Computed shear modulus, band gap and volume per atom across crystals of space group Pmn2_1

For each of 16 crystals of space group Pmn2_1, the table gives the shear modulus, band gap and volume per atom as calculated with r2SCAN in the unnamed plane-wave code.

\begin{tabular}{lrrr}
\hline
crystal & shear modulus (GPa) & band gap (eV) & volume per atom (Å³) \\
\hline
NiPtSi2 & 83.50 & 0.00 & 13.6 \\
ZrTiSi2 & 101.73 & 0.00 & 16.2 \\
WMoC & 169.52 & 0.00 & 12.4 \\
PdPtSi2 & 76.65 & 0.00 & 14.9 \\
NbVO4 & 52.93 & 0.00 & 12.2 \\
Ge7C & 58.40 & 0.00 & 19.9 \\
VWC & 163.58 & 0.00 & 11.6 \\
TiWN & 149.21 & 0.00 & 12.0 \\
Ge7Sn & 45.37 & 0.00 & 24.3 \\
SiGe7 & 57.58 & 0.25 & 22.4 \\
FeTeSe & 86.78 & 0.61 & 18.8 \\
OsTeSe & 90.15 & 0.74 & 20.9 \\
FeTeS & 93.55 & 0.74 & 17.3 \\
ZnAg2SnS4 & 17.66 & 0.82 & 23.0 \\
Al2AsP & 48.29 & 1.74 & 21.7 \\
GaAlN2 & 123.00 & 3.45 & 10.9 \\
\hline
\end{tabular}

The shear modulus of WMoC is the highest in the table, at 169.52 GPa, and that of ZnAg2SnS4 the lowest, at 17.66 GPa. Where the volume per atom is larger, the shear modulus is mostly lower.

Compare OsTeSe with NbVO4: the volume per atom is 20.9 Å³ against 12.2 Å³, so larger for OsTeSe, while the shear modulus of OsTeSe is higher, 90.15 GPa against 52.93 GPa. WMoC (12.4 Å³) and NbVO4 (12.2 Å³) differ little in volume per atom. Their shear modulus, however, is 169.52 GPa and 52.93 GPa respectively.